Lattice parameter a, density and formation energy for crystals of space group I4/mcm that contain boron, as calculated

For 6 crystals of space group I4/mcm that contain boron, the table gives the lattice parameter a, density and formation energy. These are calculated values, obtained with SevenNet-l3i5 in SevenNet. The mean atomic mass is fixed by the composition, so it is given here without any calculation.

<table>
<tr><th>crystal</th><th>a (Å)</th><th>density (g/cm³)</th><th>formation energy (eV/atom)</th><th>mean atomic mass (u)</th></tr>
<tr><td>Nb5SiB2</td><td>6.279</td><td>7.4</td><td>-0.67</td><td>64.3</td></tr>
<tr><td>Ta2B</td><td>5.808</td><td>15.0</td><td>-0.52</td><td>124.2</td></tr>
<tr><td>W2B</td><td>5.588</td><td>16.8</td><td>-0.30</td><td>126.2</td></tr>
<tr><td>Mo2B</td><td>5.563</td><td>9.1</td><td>-0.35</td><td>67.6</td></tr>
<tr><td>Cr2B</td><td>5.143</td><td>6.7</td><td>-0.44</td><td>38.3</td></tr>
<tr><td>Co2B</td><td>4.956</td><td>8.2</td><td>-0.28</td><td>42.9</td></tr>
</table>

The lattice parameter a is largest for Nb5SiB2, at 6.279 Å, and smallest for Co2B, at 4.956 Å. Crystals with a larger lattice parameter a mostly have a lower formation energy. W2B and Cr2B go against the tendency. Although the lattice parameter a of W2B is larger (5.588 Å versus 5.143 Å), its formation energy is higher than that of Cr2B (-0.30 eV/atom versus -0.44 eV/atom). Along Cr2B 5.143 Å, Mo2B 5.563 Å, W2B 5.588 Å, where a single element moves down its group, the lattice parameter a increases steadily.